Here the calculated mean nearest-neighbour distance, lattice parameter c and lattice parameter b are shown for 7 crystals of space group C2/m that contain tellurium. The values come from PBE+D4 calculations carried out in CP2K 2026.2. The mean atomic mass in the table is not a result of the calculations. It follows directly from the chemical formula.

<table>
<tr><th>crystal</th><th>mean atomic mass (u)</th><th>mean nearest-neighbour distance (Å)</th><th>c (Å)</th><th>b (Å)</th></tr>
<tr><td>As2Te2Se</td><td>96.8</td><td>2.634</td><td>9.1114</td><td>3.9555</td></tr>
<tr><td>As2Te3</td><td>106.5</td><td>2.763</td><td>9.8161</td><td>4.0528</td></tr>
<tr><td>InCuTe2</td><td>108.4</td><td>2.841</td><td>7.1594</td><td>4.0947</td></tr>
<tr><td>Sb2Te3</td><td>125.3</td><td>2.903</td><td>9.6725</td><td>4.2806</td></tr>
<tr><td>Bi4Te2Se3S</td><td>136.0</td><td>2.940</td><td>7.2910</td><td>4.2187</td></tr>
<tr><td>Bi2TeSe2</td><td>140.7</td><td>2.950</td><td>7.3238</td><td>4.2390</td></tr>
<tr><td>BiSbTe2Se</td><td>133.0</td><td>3.014</td><td>7.3887</td><td>4.2596</td></tr>
</table>

The lattice parameter b ranges from 3.9555 Å for As2Te2Se to 4.2806 Å for Sb2Te3. The mean nearest-neighbour distance mostly follows the lattice parameter b, so that a larger lattice parameter b tends to come with a larger mean nearest-neighbour distance. Bi2TeSe2 and Sb2Te3 are one counterexample. The lattice parameter b of Sb2Te3 (4.2806 Å) is larger than that of Bi2TeSe2 (4.2390 Å), but the mean nearest-neighbour distance of Sb2Te3 (2.903 Å) is smaller than that of Bi2TeSe2 (2.950 Å).